We calculated the elastic constant C13, elastic constant C33 and elastic constant C12 of 11 crystals of space group P6_3/mmc that contain indium with SevenNet-0, using SevenNet, and collected the results in the table below.

| crystal | C13 (GPa) | C33 (GPa) | C12 (GPa) |
|---|---|---|---|
| InTlS2 | 27.55 | 72.8 | 31.61 |
| AlInTe3 | 30.10 | 69.3 | 45.11 |
| AlInSe3 | 43.48 | 104.0 | 68.68 |
| In3Co | 50.60 | 122.2 | 46.28 |
| AlInS3 | 54.62 | 132.9 | 72.81 |
| Hf6In5 | 81.99 | 140.7 | 77.07 |
| Zn2In2O5 | 84.17 | 195.6 | 144.89 |
| YInCd2O5 | 85.63 | 160.7 | 105.12 |
| InAuPd | 88.90 | 173.6 | 123.83 |
| Ta6In5 | 94.22 | 204.4 | 100.65 |
| InCuO2 | 100.48 | 296.3 | 85.98 |

Crystals with a higher elastic constant C33 tend to have a higher elastic constant C13 as well, though not in every case. For InTlS2 against AlInTe3 it works the other way: the higher elastic constant C33 belongs to InTlS2 (72.8 GPa against 69.3 GPa), but the elastic constant C13 of InTlS2 is lower (27.55 GPa against 30.10 GPa). For the elastic constant C13, the range runs from 27.55 GPa for InTlS2 up to 100.48 GPa for InCuO2. The series AlInS3 54.62 GPa, AlInSe3 43.48 GPa, AlInTe3 30.10 GPa differs in one element only, taken further down the same group each time. The elastic constant C13 goes down at each step.